**Calculated transverse speed of sound, heat capacity at 300 K and entropy at 298 K of crystals of three elements**

Listed here are transverse speed of sound, heat capacity at 300 K and entropy at 298 K for 7 crystals of three elements. The values were obtained from calculations with PET-OMAD-S in UPET 0.3.1.

```
crystal   structure  transverse speed of sound (km/s)  isobaric heat capacity at 300 K (J/(K·mol of atoms))  entropy at 298 K (J/(K·mol of atoms))
ScAlPd2     Heusler                             2.146                                                 24.16                                     35
ScAlAu2     Heusler                             1.515                                                 24.79                                     44
CdHgS2          R3m                             1.585                                                 23.38                                     40
Co4Si3Ge         R3                             3.808                                                 22.08                                     22
ScBO3          R-3c                             4.719                                                 16.14                                     14
ZnPdF6          R-3                             2.351                                                 21.00                                     24
Y3MgTl2       P-3m1                             1.862                                                 24.77                                     44
```

In general, the entropy at 298 K is lower where the transverse speed of sound is higher. An exception is seen for Y3MgTl2 and CdHgS2: Y3MgTl2 has the higher transverse speed of sound of the two (1.862 km/s against 1.585 km/s), yet its entropy at 298 K is higher (44 J/(K·mol of atoms) against 40 J/(K·mol of atoms)). At the top of the range in transverse speed of sound stands ScBO3 with 4.719 km/s. At the bottom stands ScAlAu2 with 1.515 km/s.